Table 1 lists the change in volume per atom and distance to the site's neighbours of 15 point defects in crystals that contain rhodium, calculated at the PBE level with the unnamed plane-wave code.

| crystal | crystal structure | defect | change in volume (%) | mean distance to neighbours (Å) |
|---|---|---|---|---|
| Al6CoRh3Ru2 | Pmmm | 16.7% Fe | −0.6 | 2.577 |
| AlRh | CsCl type | Cu-doped, cell of 32 atoms | 0.0 | 2.593 |
| CaRh2 | cubic Laves | Ni-doped, cell of 24 atoms | −0.9 | 2.627 |
| RhRu3 | P-6m2 | 8.33% Au, −0.5% biaxial strain in the (0001) plane | 0.9 | 2.711 |
| Li2Ga4PtRh | R-3m | 14.3% Pd, +2% biaxial strain in the (0001) plane | 0.2 | 2.713 |
| LaYRh6B2 | P4/mmm | 16.7% Ir | 0.3 | 2.124 |
| LiRh2Si2 | P4/mbm | In-doped, cell of 30 atoms | 2.6 | 2.732 |
| Al5Rh2 | P6_3/mmc | Ir-doped, cell of 28 atoms | 0.4 | 2.545 |
| Na2LiRh3O6 | C2/m | F-doped, cell of 36 atoms | 1.5 | 2.313 |
| Co2NiRh | Pmm2 | 12.5% Ru | 1.8 | 2.592 |
| MgRh2O4 | spinel | Cu-doped, cell of 56 atoms | −0.1 | 2.066 |
| Rh2O3 | R-3c | 16.7% P | 9.5 | 2.185 |
| RhSb3 | Im-3 | 4.17% Pb | 0.7 | 2.874 |
| CoRh | R-3m | Ni-doped, cell of 32 atoms | −0.9 | 2.592 |
| RhRu5 | Pmm2 | 5% Pt | 0.5 | 2.713 |

A mean change in volume per atom of 3.6 % is found for the 3 crystals that contain oxygen, and one of 0.4 % for all others. The distance to the site's neighbours and the change in volume per atom do not appear to be related in any systematic way here.